# Crystals that contain germanium and their elastic constant C33 and transverse speed of sound

Below are 14 crystals that contain germanium. For each, the elastic constant C33 and transverse speed of sound are given. The values come from rev-vdW-DF2 calculations in CP2K.

```
crystal,structure,C33 (GPa),transverse speed of sound (km/s)
GeC3,P-4m2,591,6.63
GeO2,rutile,478,4.66
Ge3C,R3m,193,3.08
Ge2SeS,R-3m,102,3.05
Ge2TeS,P4/mmm,154,2.78
GeS,R3m,44,2.63
Ge2TeSe,P4/mmm,152,2.62
Ge4SeS3,R3m,41,2.43
Si3Ge5Pb2,I-4m2,82,2.38
HfTaGe2,P4/mmm,327,2.35
GeSn,wurtzite,99,2.28
GeSe,R3m,40,2.22
GeSnS2,R3m,43,2.16
GeSnTeSe,R3m,38,1.96
```

The transverse speed of sound and the elastic constant C33 tend to rise together. A higher transverse speed of sound usually comes with a higher elastic constant C33. Not every pair fits. For Ge2SeS the transverse speed of sound is 3.05 km/s and the elastic constant C33 is 102 GPa. For HfTaGe2 they are 2.35 km/s and 327 GPa. The elastic constant C33 of Ge2SeS is lower, although its transverse speed of sound is higher.